**Crystals that contain indium: minimum direct gaps**

Calculations with SCAN in VASP give the minimum direct gaps for the 9 crystals that contain indium in the table below. The atomic positions and cell shapes come from an earlier relaxation with PBEsol. The mean atomic mass is fixed by the composition, so it is given here without any calculation.

```
crystal,structure,mean atomic mass (u),minimum direct gap (eV)
MgAlInO4,R3m,32.9,3.41
InAlN2,P3m1,42.5,1.31
Al2GaInS6,R3,43.1,2.37
AlIn2Cu3O6,C2/m,45.3,1.67
ScInN2,P4/mmm,46.9,1.38
AlIn2N3,P-3m1,49.8,1.63
InCuO2,R-3m,52.6,1.17
Al5In2Sb5P2,Cm,73.9,0.63
In3As2P,P3m1,87.5,0.22
```

If we compare two crystals, the one with the larger minimum direct gap will in most cases have the lower mean atomic mass. One exception: AlIn2Cu3O6 has a larger minimum direct gap than InAlN2 (1.67 eV against 1.31 eV), while its mean atomic mass is higher (45.3 u against 42.5 u).